Calculated maximum atomic spin moment and density of states near the Fermi level of crystals that contain oxygen

Calculated values of maximum atomic spin moment and density of states near the Fermi level are reported here for 17 crystals that contain oxygen. They were obtained with VASP 6.6.1 at the LAK level. The crystal structures had previously been relaxed with PBEsol. We note that the mean atomic mass follows from the composition and was not computed.

| crystal | max. spin moment of an atom (μB) | mean atomic mass (u) | DOS within 0.2 eV of the Fermi level (states/eV per atom) |
|---|---|---|---|
| Ir2Pb2O5 (P4/mmm) | 0.973 | 98 | 0.3 |
| NbFePb2O6 (P4/mmm) | 4.159 | 66 | 0.1 |
| Ba2CoWO6 (Fm-3m) | 2.733 | 61 | 0.5 |
| HfMoO4 (Cmmm) | 1.808 | 56 | 0.2 |
| BaSrRu2O6 (Imm2) | 1.373 | 52 | 0.2 |
| Sr2RhO4 (I4/mmm) | 0.636 | 49 | 0.3 |
| TiTaO4 (Cmmm) | 0.526 | 49 | 0.4 |
| SrCaScIrO6 (F-43m) | 1.211 | 46 | 0.2 |
| La2AlFeO6 (P4/mmm) | 2.284 | 46 | 0.2 |
| Sr2CoCuO6 (P4/mmm) | 2.391 | 39 | 0.4 |
| Li2HfVO4 (P4/mmm) | 2.218 | 38 | 0.2 |
| Fe2O3 (R-3c) | 2.379 | 32 | 0.8 |
| Sc2CrN2O2 (P-6m2) | 1.941 | 29 | 0.1 |
| MgFeO2 (P4/mmm) | 3.327 | 28 | 0.2 |
| VO2 (P4_2/mnm) | 1.122 | 28 | 0.4 |
| MgCoO3 (cubic perovskite) | 2.078 | 26 | 0.6 |
| VAlO3 (R32) | 1.866 | 25 | 0.5 |

The data do not reveal any clear connection between the mean atomic mass and the maximum atomic spin moment. Averaged over the 4 crystals that contain iron, the maximum atomic spin moment is 3.037 μB. For the other crystals the average is 1.606 μB. The maximum atomic spin moment ranges from 0.526 μB for TiTaO4 to 4.159 μB for NbFePb2O6.